Minimum direct gap and maximum atomic spin moment across a set of crystals that contain manganese

The table below gives the minimum direct gap and maximum atomic spin moment of 9 crystals that contain manganese, calculated with PBE in CP2K. The crystal structures were relaxed beforehand with a different method, PBEsol. The mean atomic mass in the table is not a calculated result. It follows directly from the chemical formula.

| crystal | minimum direct gap (eV) | max. spin moment of an atom (μB) | mean atomic mass (u) |
|---|---|---|---|
| Mn3CrAgO8 (C2/m) | 0.469 | 2.9 | 35 |
| TiMnO3 (R3c) | 0.972 | 4.6 | 30 |
| MnRh2O4 (spinel) | 0.776 | 4.6 | 46 |
| MnCdO3 (I4/mcm) | 0.429 | 2.7 | 43 |
| MnCO3 (R-3c) | 2.503 | 4.9 | 23 |
| MnF2 (rutile) | 2.400 | 4.9 | 31 |
| MnGeO3 (R-3) | 1.230 | 4.8 | 35 |
| NaMn3CrO8 (P-1) | 0.307 | 2.9 | 28 |
| CaMnO3 (I4/mcm) | 0.740 | 2.6 | 29 |

The largest minimum direct gap in the table belongs to MnCO3, at 2.503 eV, and the smallest to NaMn3CrO8, at 0.307 eV. In most cases, going to a crystal with a larger maximum atomic spin moment also brings a larger minimum direct gap. NaMn3CrO8 and CaMnO3 run against this: NaMn3CrO8 has the larger maximum atomic spin moment (2.9 μB against 2.6 μB), yet its minimum direct gap is smaller (0.307 eV against 0.740 eV).